The following table presents the change in volume per atom and distance to the site's neighbours of 15 point defects in crystals that contain silicon, as calculated with PBE using GPAW.

\begin{tabular}{lrrrr}
\hline
crystal & crystal structure & defect & change in volume (\%) & mean distance to neighbours (Å) \\
\hline
Si2GeC & R3m & P-doped, cell of 28 atoms & 5.36 & 2.4074 \\
Ru4Si3Ge & R3 & 6.25\% Mn & -0.68 & 2.6990 \\
HfTi3Si2Ge2 & Pm & 8.33\% Ta & 0.04 & 2.7447 \\
Si3Ge & R3m & Sb-doped, +4.5\% biaxial strain in the (0001) plane, cell of 28 atoms & 0.30 & 2.6722 \\
MoSiGe & Cmcm & 8.33\% W & 0.04 & 2.6814 \\
ZrHfCo4Si4 & Cmmm & 8.33\% Ge & 0.69 & 2.3229 \\
Ni7Si4 & P-6m2 & 25\% Ga & 2.72 & 2.5157 \\
TaSiC2 & P3m1 & 11.1\% V & -1.27 & 1.9651 \\
Si4GeC3 & P-43m & As-doped, cell of 32 atoms & -0.65 & 2.2580 \\
SiGeSn2O8 & Pm & 25\% Al & -3.17 & 1.9379 \\
Si5GeSn2 & R3m & As-doped, cell of 32 atoms & 1.04 & 2.6078 \\
Si2Ge & Pm & 12.5\% Ga & 1.72 & 2.4642 \\
Si3N4 & P31c & S-doped, cell of 28 atoms & 4.67 & 2.1162 \\
Si & Ia-3 & 3.12\% As & 0.02 & 2.4602 \\
Si4SnC5 & P3m1 & In-doped, cell of 40 atoms & -0.18 & 2.1429 \\
\hline
\end{tabular}

The largest distance to the site's neighbours in the table belongs to HfTi3Si2Ge2 with 8.33% Ta, with 2.7447 Å. The smallest distance to the site's neighbours is that of SiGeSn2O8 with 25% Al, with 1.9379 Å. The values given here reveal no systematic dependence of the change in volume per atom on the distance to the site's neighbours. Among the crystals in the table, 4 contain carbon. Their mean distance to the site's neighbours is 2.1934 Å, compared with 2.4747 Å for the remainder. S-doped Si3N4 and In-doped Si4SnC5 have nearly the same distance to the site's neighbours, 2.1162 Å and 2.1429 Å, yet their changes in volume per atom differ clearly, at 4.67 % and −0.18 %.